## Crystals of three elements and their electronic permittivity, minimum direct gap and mean nearest-neighbour distance

In this section we compare 10 crystals of three elements. With PBE+D3(BJ) in VASP, we calculate their electronic permittivity, minimum direct gap and mean nearest-neighbour distance, which the table lists.

```
crystal,structure,electronic relative permittivity,minimum direct gap (eV),mean nearest-neighbour distance (Å)
SrHBr,P4/nmm,3.979,3.69,2.73
Hf3SeS5,P3m1,9.845,1.34,2.55
WMoS4,P-3m1,12.174,1.53,2.40
YScO3,P3m1,4.774,4.03,2.16
ZnSn5O6,Pm,7.430,1.68,2.15
Pd3P2S8,P-3m1,7.240,1.55,2.11
MgB2Br8,P-3m1,3.602,2.15,2.08
Ag2SO4,Fddd,3.620,1.44,1.74
AlHO2,Pmmn,2.891,5.06,1.43
MgB2H8,P-3m1,2.723,4.77,1.27
```

- The minimum direct gap and the electronic permittivity mostly move in opposite directions: a larger minimum direct gap usually comes with a lower electronic permittivity.
- ZnSn5O6 does not follow this trend. Its minimum direct gap is larger than that of Ag2SO4 (1.68 eV against 1.44 eV), but its electronic permittivity is higher (7.430 against 3.620).
- Of all the crystals here, AlHO2 shows the largest minimum direct gap, at 5.06 eV, while Hf3SeS5 shows the smallest minimum direct gap, at 1.34 eV.
- The mean minimum direct gap is 4.51 eV for the 3 crystals that contain hydrogen, compared with 1.96 eV for the rest of the table.
- The minimum direct gap is almost the same for WMoS4 (1.53 eV) and Pd3P2S8 (1.55 eV). Their electronic permittivities, 12.174 and 7.240, are clearly different.